We consider 6 crystals that contain oxygen. Their band gaps were calculated with the unnamed code at the HSE03 level and are listed below. The calculations use structures that had previously been relaxed with PBEsol. Unlike the other columns, the mean atomic mass is not calculated but taken from the formula.

```
crystal,structure,mean atomic mass (u),band gap (eV)
Fe3O4,Fd-3m,33.08,0.00
GaCuW2O8,P2,52.41,1.28
Mg5Sn2O7,C2/m,33.64,1.54
Ca2TiSnO6,P4/mmm,34.27,3.17
ZrHf2O6,P-3m1,60.47,4.97
BaCaHf2O6,P4/mmm,63.04,5.01
```

As the band gap increases, the mean atomic mass mostly increases too. Mg5Sn2O7 and GaCuW2O8 form an exception: with band gap values of 1.54 eV and 1.28 eV, the mean atomic mass of Mg5Sn2O7 (33.64 u) is lower than that of GaCuW2O8 (52.41 u). BaCaHf2O6 shows the largest band gap in the table (5.01 eV), while the smallest belongs to Fe3O4 (0.00 eV).

Whether all of these crystals can actually be made is not shown by calculations of this kind, and some of them exist only on paper.